**Defect formation energy and density of states near the Fermi level of palladium interstitials**

Here we turn to 10 palladium interstitials, whose defect formation energy and density of states near the Fermi level were calculated with PBEsol. All calculations were made in VASP 6.6.1, and the table below sets out the results.

```
crystal     crystal structure                                                                    defect  defect formation energy (eV)  DOS within 0.4 eV of the Fermi level (states/eV per atom)
PdPtIr2Si4                 Pm                                         Pd interstitial, cell of 33 atoms                          2.50                                                       0.19
PdPtSi2                P2_1/m  Pd interstitial, −3% biaxial strain in the (010) plane, cell of 33 atoms                          1.90                                                       0.22
PdSi                     Pnma                                         Pd interstitial, cell of 33 atoms                          2.46                                                       0.27
NiPdSi4                  R-3m                                         Pd interstitial, cell of 25 atoms                          0.99                                                       0.35
PdTe                   P4_2/m                                         Pd interstitial, cell of 33 atoms                          0.56                                                       0.39
PdPtTe2Se2               P3m1                                         Pd interstitial, cell of 37 atoms                          0.19                                                       0.40
PdTeSe                   P3m1                                         Pd interstitial, cell of 28 atoms                          0.42                                                       0.46
PdTe2               CdI2 type                                         Pd interstitial, cell of 28 atoms                          1.26                                                       0.49
Y2Pd2Pb                P4/mbm                                         Pd interstitial, cell of 31 atoms                          0.63                                                       0.53
La2CdPd2               P4/mbm                                         Pd interstitial, cell of 31 atoms                          0.16                                                       0.60
```

Of all the crystals in the table, the Pd interstitial in La2CdPd2 has the highest density of states near the Fermi level, 0.60 states/eV per atom, and the Pd interstitial in PdPtIr2Si4 the lowest, 0.19 states/eV per atom. On the whole, the defect formation energy is lower where the density of states near the Fermi level is higher. This is a tendency, not a strict law. The tendency does not hold for the Pd interstitial in PdTe2 and the Pd interstitial in PdTe. Here the crystal with the higher density of states near the Fermi level, the Pd interstitial in PdTe2 (0.49 states/eV per atom against 0.39 states/eV per atom), has the higher defect formation energy: 1.26 eV against 0.56 eV. If we separate the 4 crystals that contain silicon from the rest, the mean density of states near the Fermi level is 0.26 states/eV per atom in the first group and 0.48 states/eV per atom in the second.

Each defect is taken as neutral, and its energy is given for exchange of atoms with the pure elements.